Band gaps for a set of crystals of space group Fm-3m that contain fluorine

The table below lists the band gaps of 6 crystals of space group Fm-3m that contain fluorine, calculated with mBJ in VASP. Before these calculations, the structures had been relaxed with another method, PBEsol. The column with the mean atomic mass was not calculated in the simulations but taken from the formula of each crystal.

| crystal | mean atomic mass (u) | band gap (eV) |
|---|---|---|
| NaLi7F8 | 14 | 11.9 |
| K2SiF6 | 24 | 11.9 |
| K3CrF6 | 28 | 5.3 |
| Rb2SiF6 | 35 | 11.7 |
| Cs2NaFeF6 | 46 | 3.7 |
| Cs2PdF6 | 54 | 3.9 |

If you compare the mean atomic mass and the band gap column, you will see that a higher mean atomic mass mostly goes with a smaller band gap. One exception is Rb2SiF6, whose mean atomic mass of 35 u is higher than the 28 u of K3CrF6, whilst its band gap, 11.7 eV, is larger than 5.3 eV.